Below are 12 point defects in crystals that contain oxygen with their maximum gap near the Fermi level, maximum shift of a host atom and outward shift of the neighbours, all calculated with PBE+D3(BJ) using VASP 6.6.1.

```
crystal     crystal structure                                                                 defect  max. gap near the Fermi level (eV)  max. shift of a host atom (Å)  mean outward shift of neighbours (Å)
Si3As2O9               P6_3/m                                           As vacancy, cell of 27 atoms                                 4.3                           0.31                                  −0.2
Al2AsPO8                 P222                      As-on-Al antisite (site 2 of 2), cell of 24 atoms                                 2.7                           0.23                                   0.2
CdH2O2                  P-3m1    O vacancy, +1% biaxial strain in the (0001) plane, cell of 44 atoms                                 2.2                           1.19                                  −1.2
GeSnO4                   Cmmm                                    Sn-on-Ge antisite, cell of 24 atoms                                 1.1                           0.12                                   0.1
Ge2CO2                  I-4m2                                           Ge vacancy, cell of 24 atoms                                 0.8                           0.44                                   0.1
MgSn2O3                P2_1/m                                           Mg vacancy, cell of 23 atoms                                 0.8                           0.74                                   0.2
HgO                    P3_121                                           Hg vacancy, cell of 23 atoms                                 0.7                           0.78                                   0.5
MgZn2Sn3O6                 Pm                             Sn vacancy (site 3 of 3), cell of 23 atoms                                 0.6                           0.89                                   0.3
V2O5                     Pmmn                                            V vacancy, cell of 27 atoms                                 0.6                           0.96                                   0.0
NiO2                    P-3m1  O vacancy, −0.5% biaxial strain in the (0001) plane, cell of 26 atoms                                 0.5                           0.04                                   0.0
MgSn3O4                P2_1/m                             Sn vacancy (site 3 of 3), cell of 31 atoms                                 0.5                           0.31                                   0.2
SnPbO2                 P4/nmm                                    Pb-on-Sn antisite, cell of 32 atoms                                 0.5                           0.08                                   0.1
```

In this table, outward shift of the neighbours and maximum gap near the Fermi level show no clear relation.